For 15 films that contain silicon, the band gap, electron affinity and ionisation energy were calculated with PBE using SIESTA 5.4.2 and are given below. Structural relaxation was done separately, with PBEsol, before these calculations.

| crystal | crystal structure | film | band gap (eV) | electron affinity (eV) | ionisation energy (eV) |
|---|---|---|---|---|---|
| ZrSiC2(10-10) | P6_3mc | 14.3 Å | 0.331 | 2.507 | 2.8 |
| SrCaSi(001) | Pnma | 18.0 Å | 0.557 | 1.008 | 1.6 |
| SiGeO4(100) | Pmn2_1 | 7.0 Å | 0.914 | 5.901 | 6.8 |
| Si2GeSn(11-20) | R3m | 10.2 Å, H-capped | 0.997 | 3.417 | 4.4 |
| SiSn(001) | Pmma | 6.0 Å, H-capped | 1.104 | 3.827 | 4.9 |
| Si3Ge2(001) | C2/m | 10.6 Å, H-capped | 1.132 | 3.599 | 4.7 |
| Si3Ge2C(100) | I-4m2 | 3.7 Å, H-capped | 1.140 | 3.240 | 4.4 |
| Si3N4(0001) | P6_3/m | 4.4 Å | 1.204 | 4.574 | 5.8 |
| Si2P2S(010) | Cmc2_1 | 12.5 Å | 1.240 | 4.246 | 5.5 |
| SnSiO4(010) | Cmmm | 9.7 Å | 1.303 | 5.617 | 6.9 |
| Si2Ge3Sn(11-20) | P3m1 | 4.1 Å, H-capped | 2.140 | 2.766 | 4.9 |
| SiGe(11-20) | R-3m | 3.9 Å, H-capped | 2.213 | 2.765 | 5.0 |
| MgSiN2(100) | Pna2_1 | 10.6 Å | 2.250 | 2.339 | 4.6 |
| SiO2(001) | rutile | 9.4 Å | 2.311 | 4.324 | 6.6 |
| Al2SiGeO7(010) | Cm | 7.9 Å | 2.804 | 4.508 | 7.3 |

In general, the electron affinity is larger where the ionisation energy is higher. SiGe(11-20) does not follow this tendency: its ionisation energy is higher than that of Si2GeSn(11-20) (5.0 eV compared with 4.4 eV), yet its electron affinity is smaller (2.765 eV compared with 3.417 eV). In this set, SrCaSi(001) has the smallest electron affinity, 1.008 eV, and SiGeO4(100) the largest, 5.901 eV. Of the crystals in the table, 4 contain oxygen. Their mean electron affinity is 5.088 eV, while the others average 3.117 eV.